The calculations used rVV10 as implemented in VASP. They were carried out for 17 crystals of space group P3m1 that contain sulfur. The table gives the resulting formation energy, volume per atom and density. The mean atomic mass is not a result of the calculations. It follows from the formula.

```
crystal     formation energy (eV/atom)  volume per atom (Å³)  density (g/cm³)  mean atomic mass (u)
Hf3WTe4S4                      -0.7335                 25.12              7.5                113.16
ZrSnSeS3                       -0.9901                 24.27              4.4                 64.18
ReMoTe3S                       -0.0909                 24.12              8.0                116.17
HfSnSeS3                       -0.9863                 24.09              5.4                 78.73
Mo4Te5S3                       -0.4127                 23.24              6.7                 93.17
WSnSe2S2                       -0.3012                 22.71              6.4                 87.44
TiSnSeS3                       -0.8498                 22.63              4.2                 56.95
ScGe2SbS5                      -0.8200                 22.21              3.9                 52.48
ReMo3Te4S4                     -0.3894                 22.04              7.0                 92.73
WSnS4                          -0.4567                 21.25              5.6                 71.80
Ti2NbSe2S4                     -1.2169                 20.64              4.2                 52.76
Nb3VSe2S6                      -1.0211                 20.34              4.6                 56.66
Ti3VSe2S6                      -1.1155                 20.01              3.8                 45.40
TaW3Se2S6                      -0.8216                 19.68              7.6                 90.23
Mo4TeS7                        -0.8314                 19.39              5.3                 61.32
W3MoSe2S6                      -0.7982                 19.30              7.2                 83.15
VRe3Se2S6                      -0.4359                 18.98              7.0                 79.99
```

The highest density in the table belongs to ReMoTe3S, with 8.0 g/cm³. The lowest belongs to Ti3VSe2S6, with 3.8 g/cm³. In most pairs of crystals, the one with the higher density also has the higher mean atomic mass.

W3MoSe2S6 and Mo4Te5S3 go against this tendency. W3MoSe2S6 has the higher density, 7.2 g/cm³ against 6.7 g/cm³. Yet its mean atomic mass is lower, 83.15 u against 93.17 u. Comparison: Mo4Te5S3 against W3MoSe2S6. The mean atomic mass is larger for Mo4Te5S3. Its volume per atom is also larger, 23.24 Å³ against 19.30 Å³. Density equals mean atomic mass divided by volume per atom. The volume difference is the reason Mo4Te5S3 is less dense. The 3 crystals that contain titanium have a mean density of 4.1 g/cm³. The others have a mean of 6.2 g/cm³. The series TiSnSeS3 4.2 g/cm³, ZrSnSeS3 4.4 g/cm³, HfSnSeS3 5.4 g/cm³ follows one group of the periodic table downward. Each step raises the density.